Crystals that contain germanium: band gap, effective electron mass and effective hole mass

For this exercise we computed the band gap, effective electron mass and effective hole mass of 8 crystals that contain germanium with LDA, using VASP, and collected the results in the following table.

```
crystal     structure  band gap (eV)  electron mass (mₑ)  hole mass (mₑ)
Si9Ge3N16          P1           4.07                0.57             1.4
NbAlSiGeO8      I-4m2           3.42                1.54             2.4
Si2GeSnO8        Pmmm           2.59                0.32             1.3
LaNbSiGeO8      I-4m2           2.55                2.57             1.2
Hf2GeSnO8        Immm           2.07                0.36             1.6
GeSeS              Pc           1.29                0.47             0.4
RbKGe2O3         R-3m           1.08                0.30             0.2
Ru2Ge3          P-4c2           0.33                2.05             0.3
```

There is a general tendency in the table for the band gap to increase as the effective hole mass increases. Not every pair follows the trend. Compare Hf2GeSnO8 and Si2GeSnO8: the effective hole mass is 1.6 mₑ for Hf2GeSnO8 and 1.3 mₑ for Si2GeSnO8, while the band gap is 2.07 eV and 2.59 eV, so here the band gap is smaller for the crystal whose effective hole mass is larger. Of all the crystals here, Si9Ge3N16 has the largest band gap (4.07 eV), while Ru2Ge3 has the smallest (0.33 eV). A mean band gap of 3.16 eV is found for the 4 crystals that contain silicon, against 1.19 eV for all the others.

These results do not establish that every crystal listed can be made, and some of them exist only on paper.